Results for crystals that contain selenium: Fermi velocities

The table lists the Fermi velocities of 6 crystals that contain selenium, which we calculate with BLYP in SIESTA. A relaxation with PBEsol precedes these calculations and fixes the structures. We take the mean atomic mass directly from the formula, not from the calculations.

\begin{tabular}{lrrr}
\hline
crystal & structure & mean atomic mass (u) & mean Fermi velocity (×10⁵ m/s) \\
\hline
LuSe & rock salt & 126.97 & 9.2 \\
LuSe & NiAs type & 126.97 & 4.3 \\
LuSe & wurtzite & 126.97 & 2.2 \\
ZrAgTeSe & R3m & 101.42 & 3.7 \\
LuSe & zinc blende & 126.97 & 5.8 \\
NiCuTeSe & R3m & 82.20 & 5.3 \\
\hline
\end{tabular}

In this table the Fermi velocity and the mean atomic mass show no clear relation. LuSe (rock salt) has the highest Fermi velocity in the table (9.2 ×10⁵ m/s), and LuSe (wurtzite) has the lowest Fermi velocity (2.2 ×10⁵ m/s).